### Computed values: minimum direct gaps of crystals of three elements

This table holds calculated minimum direct gaps for 11 crystals of three elements. The method was HSE06, run in the unnamed plane-wave code. Before these calculations, each crystal structure had been relaxed with PBE+D3(BJ). Mean atomic mass comes from the chemical formula alone. No calculation was needed for it.

```
crystal          minimum direct gap (eV)  mean atomic mass (u)
AlB5N6 (Amm2)                        4.4                  13.8
AlBN2 (Amm2)                         4.0                  16.5
CrMoO6 (Pm)                          3.7                  30.5
AlCuCl4 (P2/m)                       3.7                  38.7
CrTeO6 (Pm)                          2.7                  34.4
Sn2SeS3 (P3m1)                       2.0                  68.8
SnSeS (C2/m)                         1.7                  76.6
CdSnO2 (Pm)                          1.7                  65.8
Mo2Te3Se (P3m1)                      1.3                 108.9
Ge3SeS5 (P3m1)                       1.2                  50.8
CrMoS6 (Pm)                          1.0                  42.5
```

On the whole, a crystal with a larger minimum direct gap has a lower mean atomic mass. This is a tendency, not a law. SnSeS is an exception. Its minimum direct gap is larger than that of CrMoS6 (1.7 eV against 1.0 eV). Yet its mean atomic mass is higher: 76.6 u against 42.5 u. Likewise, compare Sn2SeS3 with Ge3SeS5. With 2.0 eV, Sn2SeS3 has the larger minimum direct gap, while Ge3SeS5 has 1.2 eV. Still, the mean atomic mass of Sn2SeS3 is higher: 68.8 u, whereas Ge3SeS5 has 50.8 u. AlB5N6 has the largest minimum direct gap in the table, at 4.4 eV. CrMoS6 has the smallest minimum direct gap, at 1.0 eV. Take the averages. The 3 crystals that contain aluminium come to 4.0 eV in minimum direct gap, and the rest to 1.9 eV.